Here we collect calculated volumes per atom for 13 crystals that contain beryllium. The calculations used SevenNet-0 and were run in SevenNet. The mean atomic mass is included for reference. It is fixed by the formula, not computed.

| crystal | structure | volume per atom (Å³) | mean atomic mass (u) |
|---|---|---|---|
| BeGaPt2 | Heusler | 13.457 | 117.22 |
| Be2TeSe | P-4m2 | 20.093 | 56.15 |
| BeFeNi2 | P4/mmm | 10.229 | 45.56 |
| Zn3BeS4 | P3m1 | 18.861 | 41.67 |
| BeFeCoSi | F-43m | 9.726 | 37.97 |
| Be2SeS | P-4m2 | 15.842 | 32.26 |
| BeGeN2 | I-42d | 9.359 | 27.41 |
| Be3AsP | Pmm2 | 13.781 | 26.59 |
| TaBe12 | I4/mmm | 8.659 | 22.24 |
| BeAl2O4 | Pnma | 8.367 | 18.14 |
| BeF2 | fluorite | 7.998 | 15.67 |
| Li2BeSiO4 | C222_1 | 9.335 | 14.37 |
| Li2Be2CS | P4mm | 9.904 | 12.66 |

Crystals with a larger volume per atom mostly have a higher mean atomic mass as well, though this is a tendency and not a strict rule. The trend does not hold for Li2Be2CS and TaBe12. The volume per atom is 9.904 Å³ for Li2Be2CS and 8.659 Å³ for TaBe12, while the mean atomic mass is 12.66 u and 22.24 u respectively, so the mean atomic mass of Li2Be2CS is lower. Looking at the volume per atom column, the largest value is 20.093 Å³ for Be2TeSe and the smallest is 7.998 Å³ for BeF2.

Keep in mind that these calculations say nothing about whether each crystal can be made. Some of them are known only from calculations.